For 13 crystals of three elements, the minimum direct gap, maximum zone-centre phonon frequency without LO shift and density given here come from PBEsol calculations run in VASP 6.6.1.

```
crystal       structure  minimum direct gap (eV)  max. phonon at Γ, no LO shift (cm⁻¹)  density (g/cm³)
GaB4P5               Cm                      0.5                                763.76             3.43
CaZnO2             Cmmm                      1.9                                570.37             3.80
LaPtSb     half-Heusler                      0.3                                155.06             9.79
AlPS4               I-4                      2.5                                540.61             2.35
NaSrP            P4/nmm                      0.3                                275.17             2.44
Na2HgO2          I4/mmm                      1.8                                621.72             5.99
Al3Ga2Sb5         I-4m2                      0.6                                333.93             4.74
Mg2TeS            P-4m2                      1.7                                303.94             3.15
Zn2CdTe3         P6_3mc                      0.8                                196.92             5.78
Zn3SeS2          P6_3mc                      1.6                                335.61             4.63
CaMg2Bi2          P-3m1                      0.5                                233.62             5.71
BaSrSn     half-Heusler                      0.2                                 97.99             4.26
ScAgO2         I4_1/amd                      1.9                                457.39             6.25
```

Among these crystals, the highest maximum zone-centre phonon frequency without LO shift belongs to GaB4P5 and the lowest maximum zone-centre phonon frequency without LO shift to BaSrSn. Where the minimum direct gap is larger, the maximum zone-centre phonon frequency without LO shift is mostly higher too. The tendency does not hold for Mg2TeS and GaB4P5. With a larger minimum direct gap (1.7 eV against 0.5 eV), Mg2TeS still has a lower maximum zone-centre phonon frequency without LO shift (303.94 cm⁻¹ against 763.76 cm⁻¹).